The following table gives the work function and density of states near the Fermi level of 10 films with (111) faces that contain copper. The values are results of PBEsol calculations carried out in Quantum ESPRESSO.

| crystal | crystal structure | film | work function (eV) | DOS within 0.2 eV of the Fermi level (states/eV per atom) |
|---|---|---|---|---|
| Co3Cu2Si4(111) | – | 9 Å, Cu at the surface | 4.465 | 0.36 |
| Co2CuSi3(111) | – | 12 Å, Cu at the surface | 4.593 | 0.45 |
| Cu3Sb2(111) | – | 10 Å, Sb at the surface | 3.585 | 0.35 |
| CuAu3(111) | Cu3Au type | 9.2 Å | 5.127 | 0.23 |
| Cu3Ag2(111) | – | 10 Å, Ag at the surface | 4.857 | 0.29 |
| Cu2Rh3(111) | – | 11 Å, Cu at the surface | 4.853 | 1.14 |
| NiCu3(111) | Cu3Au type | 8.2 Å | 4.997 | 0.52 |
| Ni2Cu3(111) | – | 10 Å, Ni at the surface | 5.272 | 1.00 |
| Cu(111) | – | 10 Å, Cu at the surface | 4.941 | 0.32 |
| CuRu3(111) | Cu3Au type | 4.3 Å | 5.247 | 1.36 |

The density of states near the Fermi level ranges from 0.23 states/eV per atom for CuAu3(111) to 1.36 states/eV per atom for CuRu3(111). The work function and the density of states near the Fermi level show no evident connection here. The work function hardly separates Cu3Ag2(111) (4.857 eV) from Cu2Rh3(111) (4.853 eV), yet the density of states near the Fermi level does, at 0.29 states/eV per atom and 1.14 states/eV per atom.